Crystals that contain magnesium: minimum direct gaps

The table holds calculated minimum direct gaps. It covers 6 crystals that contain magnesium. The calculations used r2SCAN+rVV10 in VASP 6.6.1. The geometries come from an earlier relaxation with LDA. The mean atomic mass is taken directly from the formula.

| crystal | mean atomic mass (u) | minimum direct gap (eV) |
|---|---|---|
| Mg2AsBr (R3m) | 51 | 0.497 |
| MgPbS2 (R3m) | 74 | 1.899 |
| MgZn4CdS6 (R3m) | 49 | 2.308 |
| MgGeN2 (Pna2_1) | 31 | 3.494 |
| MgO (P4_2/mnm) | 20 | 4.222 |
| MgO (zinc blende) | 20 | 4.419 |

The mean atomic mass and the minimum direct gap tend to move in opposite directions. A higher mean atomic mass usually comes with a smaller minimum direct gap. Compare MgPbS2 and Mg2AsBr. The mean atomic mass of MgPbS2 is higher: 74 u against 51 u. But its minimum direct gap is larger: 1.899 eV against 0.497 eV.